### Density and mean nearest-neighbour distance computed for crystals of space group Cmmm

This table lists the density and mean nearest-neighbour distance of 13 crystals of space group Cmmm, calculated with EAM in LAMMPS. The column of mean atomic mass is computed from composition, not from the calculations.

| crystal | mean atomic mass (u) | density (g/cm³) | mean nearest-neighbour distance (Å) |
|---|---|---|---|
| TaW7 | 183.5 | 18.960 | 2.74 |
| AgW3 | 164.8 | 16.517 | 2.73 |
| W3Mo | 161.9 | 16.965 | 2.74 |
| Cu5AgPt2 | 102.0 | 13.306 | 2.57 |
| CoNi2Pt | 92.8 | 13.297 | 2.53 |
| Ni9PdPt2 | 85.4 | 12.208 | 2.53 |
| Fe9Pd2Pt | 75.9 | 10.140 | 2.58 |
| CoNi2Pd | 70.7 | 9.683 | 2.57 |
| Fe4Co3Ni | 57.4 | 8.347 | 2.46 |
| Fe5Co3 | 57.0 | 8.273 | 2.45 |
| Fe3Co | 56.6 | 8.142 | 2.46 |
| Fe3Ni | 56.6 | 8.270 | 2.43 |
| TiFe3Co2 | 55.5 | 7.567 | 2.47 |

The density and the mean nearest-neighbour distance broadly increase together: where the density is higher, the mean nearest-neighbour distance is usually larger. The tendency does not hold for Fe5Co3 and TiFe3Co2. Although the density of Fe5Co3 is higher (8.273 g/cm³ compared with 7.567 g/cm³), its mean nearest-neighbour distance, 2.45 Å, is smaller than that of TiFe3Co2, 2.47 Å.